This entry lists 6 crystals of three elements together with their elastic constant C12, minimum direct gap and Debye temperature, which I obtained from PBE+D3(BJ) calculations in Quantum ESPRESSO.

```
crystal                     C12 (GPa)  minimum direct gap (eV)  elastic Debye temperature (K)
RbCdBr3 (cubic perovskite)      16.02                     1.27                          174.0
Ga2AsP (P-4m2)                  25.89                     1.07                          375.7
Na2MgF4 (I4/mmm)                20.86                     6.03                          492.1
Cs2HgSe (Heusler)               11.93                     1.92                          114.5
GaBP2 (R3m)                     46.73                     1.22                          608.4
Li2MgO2 (P-3m1)                 65.07                     5.29                          933.1
```

There is a tendency for the elastic constant C12 to be higher in crystals whose Debye temperature is higher, but it does not hold for every pair. Compare Na2MgF4 with Ga2AsP: the first has the higher Debye temperature (492.1 K against 375.7 K) and still the lower elastic constant C12 (20.86 GPa against 25.89 GPa). Of all entries, Li2MgO2 comes out with the highest Debye temperature (933.1 K), while Cs2HgSe has the lowest (114.5 K).